The table listed the mean nearest-neighbour distance, density and band gap of 9 crystals of two elements, calculated with LDA+U in Quantum ESPRESSO.

```json
[
  {"crystal": "CuI", "structure": "zinc blende", "mean nearest-neighbour distance (Å)": 2.561, "density (g/cm³)": 6.11, "band gap (eV)": 1.894},
  {"crystal": "VBr2", "structure": "CdI2 type", "mean nearest-neighbour distance (Å)": 2.611, "density (g/cm³)": 4.78, "band gap (eV)": 2.704},
  {"crystal": "MnI2", "structure": "CdI2 type", "mean nearest-neighbour distance (Å)": 2.868, "density (g/cm³)": 5.39, "band gap (eV)": 2.229},
  {"crystal": "VI2", "structure": "CdI2 type", "mean nearest-neighbour distance (Å)": 2.818, "density (g/cm³)": 5.49, "band gap (eV)": 2.397},
  {"crystal": "CuBr", "structure": "zinc blende", "mean nearest-neighbour distance (Å)": 2.412, "density (g/cm³)": 5.51, "band gap (eV)": 1.416},
  {"crystal": "HfS3", "structure": "P2_1/m", "mean nearest-neighbour distance (Å)": 2.327, "density (g/cm³)": 5.93, "band gap (eV)": 0.841},
  {"crystal": "ZnO", "structure": "wurtzite", "mean nearest-neighbour distance (Å)": 1.951, "density (g/cm³)": 5.89, "band gap (eV)": 1.214},
  {"crystal": "TiO2", "structure": "I4_1/amd", "mean nearest-neighbour distance (Å)": 1.924, "density (g/cm³)": 3.94, "band gap (eV)": 2.275},
  {"crystal": "TiS2", "structure": "Fd-3m", "mean nearest-neighbour distance (Å)": 2.406, "density (g/cm³)": 3.33, "band gap (eV)": 0.000}
]
```

Of the crystals listed, CuI had the highest density, 6.11 g/cm³, and TiS2 had the lowest density, 3.33 g/cm³. Sorting the crystals by density left their values of band gap without any clear pattern.